The values in this table come from PET-OMat-S calculations in UPET 0.3.1 and cover the elastic constant C12 and volume per atom of 16 crystals that contain copper.

| crystal | structure | C12 (GPa) | volume per atom (Å³) |
|---|---|---|---|
| AlNiCu2 | F-43m | 149 | 12.0 |
| GaCu2Ag | F-43m | 107 | 14.2 |
| In4CuPd | P4/mmm | 47 | 22.2 |
| AlCu2Ag | P-3m1 | 98 | 14.3 |
| Ca3FeCu2O6 | P4/mmm | 115 | 12.3 |
| NaLi2CuS2 | P-6m2 | 94 | 15.7 |
| Ti3Co4Cu | R-3m | 136 | 12.5 |
| Ni3Cu7Ag2 | P-4m2 | 131 | 12.5 |
| TaCu6W | P4/mmm | 31 | 13.6 |
| BeCu2GeTe4 | I-4 | 40 | 26.2 |
| Cu8Se3S5 | P3m1 | 73 | 18.7 |
| Al2Ni3Cu3 | P-4m2 | 112 | 11.7 |
| In3Ni6Cu2Ag | P-6m2 | 97 | 16.0 |
| Ti2AlCu | I4/mmm | 96 | 15.2 |
| CoCuAg | P3m1 | 108 | 13.6 |
| AlGaNi2Cu2Ru2 | P4mm | 178 | 12.5 |

Ranking the crystals by elastic constant C12 and by volume per atom gives broadly opposite orders, with a higher elastic constant C12 usually meaning a smaller volume per atom. In3Ni6Cu2Ag departs from this tendency: its elastic constant C12 is higher than that of TaCu6W (97 GPa against 31 GPa), yet its volume per atom is larger (16.0 Å³ against 13.6 Å³). Of all entries, BeCu2GeTe4 reaches the largest volume per atom (26.2 Å³), while Al2Ni3Cu3 shows the smallest (11.7 Å³).